This table summarizes density and volume per atom of 10 crystals of two elements, as computed at the PET-MAD-S 1.6 level with UPET. Mean atomic masses follow directly from the chemical formulae and were not computed.

```
crystal,density (g/cm³),volume per atom (Å³),mean atomic mass (u)
YHg2 (P6/mmm),11.3,23.9,163
KAu2 (P6_3/mmc),10.5,22.9,144
Nb3Mo5 (C2/m),9.5,16.5,95
PbCl2 (Pnma),5.7,26.8,93
La2S3 (P-3m1),4.6,27.0,75
TiNb (CsCl type),6.7,17.5,70
Zr2N (rutile),6.7,16.2,65
Al7Cu (Cmmm),3.5,15.2,32
Si7C (R3),2.7,15.8,26
Al2O3 (R3m),3.7,9.1,20
```

With 27.0 Å³, the volume per atom of La2S3 is the largest in the set. At the other end, Al2O3 has 9.1 Å³. Crystals with a higher mean atomic mass tend to have a larger volume per atom as well. An exception is KAu2, whose mean atomic mass of 144 u exceeds that of La2S3 (75 u), yet whose volume per atom (22.9 Å³) is smaller than that of La2S3 (27.0 Å³).